# Table of effective hole mass, band gap and effective electron mass for crystals that contain selenium

The table lists the effective hole mass, band gap and effective electron mass of 8 crystals that contain selenium, calculated with TASK in GPAW 26.7.0. The crystal structures were relaxed beforehand with r2SCAN+D3(BJ).

| crystal | hole mass (mₑ) | band gap (eV) | electron mass (mₑ) |
|---|---|---|---|
| SeI2 (rutile) | 1.4 | 1.276 | 0.7 |
| SnSe2 (CdI2 type) | 0.9 | 1.345 | 0.4 |
| WMo3Se2S6 (Cm) | 0.7 | 1.052 | 0.7 |
| GeSnSe3S (P3m1) | 0.5 | 0.721 | 0.4 |
| GeSn2Se6 (P-31m) | 0.4 | 1.043 | 0.4 |
| Ga2TeSe (P6_3mc) | 0.4 | 1.528 | 0.3 |
| GaSe (C2/m) | 0.3 | 1.603 | 0.3 |
| Sb4Te4SeS (P2/m) | 0.1 | 0.589 | 0.1 |

Crystals with a larger effective electron mass mostly have a larger effective hole mass as well. Compare WMo3Se2S6 and SnSe2: the effective electron mass is 0.7 mₑ for WMo3Se2S6 and 0.4 mₑ for SnSe2, while the effective hole mass is 0.7 mₑ and 0.9 mₑ. So the crystal with the larger effective electron mass here has the smaller effective hole mass. SeI2 has the largest effective hole mass, 1.4 mₑ, while Sb4Te4SeS has the smallest, 0.1 mₑ.

These results do not establish that every listed crystal can be synthesized. Some are known only from calculations.